## Niobium-doped crystals and their distance to the site's neighbours and substitution energy

The following table gives distance to the site's neighbours and substitution energy for 8 niobium-doped crystals. Each value is a calculated one. The method is PBE+D3(BJ), and the program is VASP 6.6.1.

```
crystal	crystal structure	defect	mean distance to neighbours (Å)	substitution energy (eV)
ZrPtS4	P3m1	Nb-doped, cell of 24 atoms	2.48	1.783
TaMoSe2S2	P3m1	Nb-doped, cell of 24 atoms	2.52	-0.093
PtSnSe2S2	P2/m	Nb-doped, cell of 24 atoms	2.58	-0.495
PtSn3Se8	P2/m	Nb-doped, cell of 24 atoms	2.60	-0.820
HfSeS	P2/m	Nb-doped, −3% biaxial strain in the (100) plane, cell of 24 atoms	2.52	1.897
TaWS4	P-6m2	Nb-doped, +1% biaxial strain in the (0001) plane, cell of 24 atoms	2.46	-0.010
VMoS4	P-6m2	Nb-doped, cell of 24 atoms	2.42	-0.349
ZrHfSe4	P-3m1	Nb-doped, cell of 24 atoms	2.63	1.927
```

Nb-doped ZrHfSe4 has the largest distance to the site's neighbours in the table, 2.63 Å. Nb-doped VMoS4 has the smallest, 2.42 Å. Knowing the substitution energy of a crystal here says little about its distance to the site's neighbours. A mean distance to the site's neighbours of 2.57 Å holds for the 5 crystals that contain selenium. The other crystals have a mean distance to the site's neighbours of 2.45 Å. Only neutral defects are considered. The energies are for atoms exchanged with the pure elements.